Computed Fermi velocity and minimum optical phonon frequency, crystals that contain titanium

This page collects Fermi velocity and minimum optical phonon frequency for 9 crystals that contain titanium. All values come from revPBE calculations in SIESTA 5.4.2.

```
crystal,structure,mean Fermi velocity (×10⁵ m/s),min. optical phonon at Γ (cm⁻¹)
TiAl,P4/mmm,3.7,261.00
TiTaC2,P4/mmm,6.9,233.95
TiMoN2,P-3m1,3.6,218.10
HfTiN2,P4/mmm,7.0,193.42
TiTaRu2,Heusler,3.3,160.44
TiAlCoIr,Pmmm,3.5,144.89
TiAlCoPt,Pmmm,3.2,97.32
TiAlCoCu,Pmmm,3.2,93.18
TiAlCoNi,Pmmm,3.0,91.87
```

Of all crystals in the table, TiAl has the highest minimum optical phonon frequency (261.00 cm⁻¹) and TiAlCoNi the lowest (91.87 cm⁻¹). In most cases, a higher minimum optical phonon frequency goes together with a higher Fermi velocity. Compare TiAl with HfTiN2: TiAl has the higher minimum optical phonon frequency, 261.00 cm⁻¹ against 193.42 cm⁻¹, while its Fermi velocity of 3.7 ×10⁵ m/s is lower than the 7.0 ×10⁵ m/s of HfTiN2. A mean minimum optical phonon frequency of 106.81 cm⁻¹ holds for the 4 crystals that contain cobalt, against 213.38 cm⁻¹ for the remaining ones.